## Electron affinity and ionisation energy: results for sheets that contain oxygen

For 7 sheets that contain oxygen, we calculated electron affinity and ionisation energy with r2SCAN+D4 in VASP 6.6.1. The results are in the table. All crystal structures had been relaxed with PBE+D3(BJ) before these calculations.

| crystal | form | electron affinity (eV) | ionisation energy (eV) |
|---|---|---|---|
| LiIO4 | 4 layers | 6.56 | 8.868 |
| AlOF | 3 layers | 1.95 | 8.392 |
| BiClO | 2 layers | 4.71 | 7.805 |
| SI2O6 | single layer | 5.28 | 7.729 |
| Bi4BrCl3O4 | single layer | 4.61 | 7.689 |
| CaCdH4O4 | 3 layers | 1.55 | 4.849 |
| MgH2O2 | 2 layers | 0.62 | 4.757 |

In most cases, the crystal with the higher ionisation energy also has the larger electron affinity. The trend fails for AlOF and SI2O6. AlOF has the higher ionisation energy of the two, 8.392 eV against 7.729 eV. Still, its electron affinity is smaller, at 1.95 eV against 5.28 eV. Of all crystals here, LiIO4 has the largest electron affinity (6.56 eV) and MgH2O2 the smallest electron affinity (0.62 eV).